This table collects lattice thermal conductivity at 300 K and density for 10 crystals of space group P-43m, all obtained from PET-MAD-S 1.6 calculations in UPET.

| crystal | lattice thermal conductivity at 300 K (W/(m K)) | density (g/cm³) |
|---|---|---|
| B4SbP3 | 159.0 | 4.1 |
| B4AsN3 | 39.4 | 4.3 |
| Ga3AlAs4 | 32.1 | 4.9 |
| GaB3P4 | 106.2 | 3.5 |
| Ga4SbAs3 | 25.8 | 5.3 |
| Zn4Se3S | 18.6 | 5.0 |
| Ga4BiAs3 | 14.9 | 5.9 |
| Al3BN4 | 103.1 | 3.3 |
| Ga4BiP3 | 15.2 | 5.3 |
| MgCd3Se4 | 5.9 | 5.0 |

The density ranges from 3.3 g/cm³ for Al3BN4 to 5.9 g/cm³ for Ga4BiAs3. The lattice thermal conductivity at 300 K and the density tend to move in opposite directions. Where the lattice thermal conductivity at 300 K is higher, the density is mostly lower.

B4SbP3 departs from the tendency relative to Al3BN4: a higher lattice thermal conductivity at 300 K (159.0 W/(m K) against 103.1 W/(m K)) with a higher density (4.1 g/cm³ against 3.3 g/cm³). Ga4SbAs3 also runs against the tendency. Its lattice thermal conductivity at 300 K is higher than that of MgCd3Se4 (25.8 W/(m K) against 5.9 W/(m K)), yet its density is higher than that of MgCd3Se4 (5.3 g/cm³ against 5.0 g/cm³). Mean density: 3.8 g/cm³ for the 4 crystals that contain boron, 5.2 g/cm³ for the rest.